### Crystals of two elements: band gaps

For 14 crystals of two elements, we calculated the band gaps with PBE0, using PySCF, and collect the results here. All crystal structures used here come from an earlier relaxation with r2SCAN. Unlike the other columns, the mean atomic mass follows directly from the formula.

```
crystal,mean atomic mass (u),band gap (eV)
CaH2 (rutile),14.03,5.20
BaS (rock salt),84.70,3.96
SrC2 (I4/mmm),37.21,3.61
CuI (wurtzite),95.22,2.90
CuI (zinc blende),95.22,2.74
AgCl (rock salt),71.66,2.53
CuCl (wurtzite),49.50,2.50
AgI (rock salt),117.39,2.05
BaP (P-6m2),84.15,1.97
PbTe (rock salt),167.40,1.78
PbSe (rock salt),143.09,1.62
K3Bi (Fm-3m),81.57,1.39
Si5Sn (P3m1),43.19,1.20
WS3 (ReO3 type),70.00,0.00
```

No clear link between mean atomic mass and band gap appears in these data. Of all entries, CaH2 has the largest band gap, at 5.20 eV, and WS3 the smallest, at 0.00 eV.